### Crystals of space group R3: densities of states near the Fermi level

We calculate the densities of states near the Fermi level of 16 crystals of space group R3 with SCAN, using VASP 6.6.1, and collect the values in the table below. We use crystal structures that were relaxed beforehand with r2SCAN. The mean atomic mass in the table is not a result of the calculations but follows from the formula.

| crystal | mean atomic mass (u) | DOS within 0.2 eV of the Fermi level (states/eV per atom) |
|---|---|---|
| Nb3AlPtW3 | 131.5 | 1.115 |
| Ta3Nb3AlPt | 130.5 | 1.182 |
| Nb3AlPtMo3 | 98.6 | 1.146 |
| Be4InAu3 | 92.7 | 0.214 |
| Be4CdAu3 | 92.4 | 0.200 |
| Al3Pd4Pb | 89.2 | 0.200 |
| Al3Pd4Sn | 78.2 | 0.195 |
| Ta3MoO6 | 73.5 | 0.540 |
| Al3Pd4Ge | 72.4 | 0.199 |
| Al3GaPd4 | 72.0 | 0.230 |
| Al3Pd4Si | 66.8 | 0.196 |
| Zr6CN3 | 60.1 | 0.596 |
| Co3PdSi3Ge | 55.0 | 0.425 |
| Co3NiSi3Ge | 49.0 | 0.382 |
| Nb3MoO6 | 47.1 | 0.641 |
| V3MoO6 | 34.5 | 0.615 |

The density of states near the Fermi level ranges from 0.195 states/eV per atom for Al3Pd4Sn to 1.182 states/eV per atom for Ta3Nb3AlPt. The table shows no clear relation between the mean atomic mass and the density of states near the Fermi level. Along V3MoO6 0.615 states/eV per atom, Nb3MoO6 0.641 states/eV per atom, Ta3MoO6 0.540 states/eV per atom, where one element moves down its group of the periodic table, the density of states near the Fermi level goes up at some steps and down at others.